For 17 crystals of three elements, the elastic constant C33, longitudinal speed of sound and volume per atom were calculated with SevenNet-l3i5 using SevenNet, and the results are collected in the table below.

```
crystal   structure  C33 (GPa)  longitudinal speed of sound (km/s)  volume per atom (Å³)
NaEuCd2      P4/mmm         23                               2.176                30.024
La2ScO2      I4/mmm         38                               3.694                27.752
MgMn2Te3      P-3m1         44                               3.207                25.198
GaTlSb2       P-4m2         47                               2.837                34.443
AlGa2Sb3      I-4m2         48                               3.312                29.747
CdPtCl6         R-3         49                               3.116                23.462
ZnIn2S4         I-4         49                               3.724                25.007
Ca5Te4O      I4/mmm         65                               3.809                29.773
GeSnPb2        P3m1         73                               2.626                35.030
Ga3SbAs2       P3m1         91                               4.077                25.607
LuTeF          R-3m        111                               3.374                23.545
Y4As2S3       P-6m2        120                               4.808                25.734
Al6CuW       P4/mmm        138                               5.220                14.740
MgNi2Si    P6_3/mmc        144                               5.952                13.352
Mn2CoO3       P-3m1        237                               6.233                10.914
ZrRh3B2      P6/mmm        263                               5.939                12.863
HfGeO4       I4_1md        439                               6.505                11.288
```

- The highest longitudinal speed of sound in the table belongs to HfGeO4, at 6.505 km/s, and the lowest to NaEuCd2, at 2.176 km/s.
- Crystals with a higher elastic constant C33 generally have a higher longitudinal speed of sound as well, although the trend is not without exceptions.
- Compare GeSnPb2 with La2ScO2: the former has the higher elastic constant C33, at 73 GPa against 38 GPa, but its longitudinal speed of sound of 2.626 km/s is lower than the 3.694 km/s of La2ScO2.
- The comparison of LuTeF with Ca5Te4O also runs counter to the trend. With 111 GPa, LuTeF has the higher elastic constant C33 (the value for Ca5Te4O is 65 GPa), but its longitudinal speed of sound of 3.374 km/s is lower than the 3.809 km/s obtained for Ca5Te4O.